We consider 7 crystals that contain iron. Their density and volume per atom were computed in VASP at the LDA level and are listed below. Unlike the other columns, the mean atomic mass requires no calculation. The formula determines it.

```
crystal         structure  density (g/cm³)  mean atomic mass (u)  volume per atom (Å³)
Be3Fe          Cu3Au type              4.3                  20.7                  7.99
FeO             CsCl type              7.0                  35.9                  8.55
SrFeO3   cubic perovskite              6.1                  38.3                 10.42
Fe3Ge               Fm-3m              9.2                  60.0                 10.81
TiFe            CsCl type              7.2                  51.9                 12.01
FeS2                 Pnnm              5.2                  40.0                 12.71
FeAs            rock salt              8.2                  65.4                 13.21
```

- The volume per atom and the mean atomic mass tend to rise together. Where the volume per atom is larger, the mean atomic mass is mostly higher too.
- FeS2 is an exception. Its volume per atom is larger than that of Fe3Ge (12.71 Å³ against 10.81 Å³). Yet its mean atomic mass, 40.0 u, is lower than that of Fe3Ge, 60.0 u.
- The volume per atom spans a range from 7.99 Å³ for Be3Fe to 13.21 Å³ for FeAs.